**Crystals of space group I4/mmm compared by elastic constant C33, volume per atom and Young's modulus**

The following table gives calculated elastic constant C33, volume per atom and Young's modulus for 18 crystals of space group I4/mmm. The calculations used SevenNet-0 and were carried out in SevenNet 0.13.0.

```
crystal      C33 (GPa)  volume per atom (Å³)  Young's modulus (GPa)
Hf2TaC3          588.0                 12.03                  372.3
Hf2Ta5C7         613.9                 11.57                  356.5
Sr4Hf3O10        263.0                 14.74                  204.2
Mg6CdO7          234.3                 10.42                  194.7
Li3AsO4           99.6                  8.83                  174.0
Mg5Cu2O7         223.0                  9.64                  164.0
Ta2Mo3           285.0                 16.78                  118.5
CaSc2CO2         178.2                 15.32                  110.8
MnNi2Pd          140.3                 12.85                   92.2
Ni5Au3           188.0                 13.71                   91.5
Mg4CuS5          113.0                 17.22                   86.2
Cu4Ag5           125.7                 15.35                   68.5
ThOs2Ge2         195.4                 18.66                   67.3
TiAu8            155.7                 17.80                   31.1
SrCaBi            53.3                 37.06                   25.3
Cs2Sr2BrCl5       40.3                 38.51                   24.8
NaYBi             35.4                 33.62                   12.1
CsRb3I2Br2        25.0                 50.35                    7.8
```

- In most rows, a higher Young's modulus is paired with a higher elastic constant C33. Treat this as a tendency, not a rule.
- When Li3AsO4 and ThOs2Ge2 are compared, the tendency is reversed: Li3AsO4 has the higher Young's modulus, 174.0 GPa against 67.3 GPa, yet its elastic constant C33 is lower, 99.6 GPa against 195.4 GPa.
- Of the crystals listed, Hf2Ta5C7 has the highest elastic constant C33 (613.9 GPa) and CsRb3I2Br2 has the lowest elastic constant C33 (25.0 GPa).

Calculations of this kind do not tell us whether all of these crystals can be made, and some of them exist only on paper.